For 7 crystals of two elements, the estimated Vickers hardness and elastic constant C11 were calculated with r2SCAN using the unnamed plane-wave code, and the results are given in the table.

| crystal | structure | estimated Vickers hardness (GPa) | C11 (GPa) |
|---|---|---|---|
| SiC4 | R-3m | 42.8 | 661 |
| SiC | zinc blende | 30.7 | 414 |
| Ge7Sn | P-43m | 7.2 | 113 |
| GaAs | zinc blende | 7.2 | 117 |
| SiSn5 | P-3m1 | 4.3 | 91 |
| SiSn4 | R-3m | 4.3 | 88 |
| SiSn7 | P3m1 | 4.1 | 84 |

In most cases, the estimated Vickers hardness is higher where the elastic constant C11 is higher. The highest elastic constant C11 in the table is found for SiC4 (661 GPa), and the lowest elastic constant C11 for SiSn7 (84 GPa). Averaged over the 4 crystals that contain tin, the elastic constant C11 is 94 GPa. For the other crystals, the average is 397 GPa.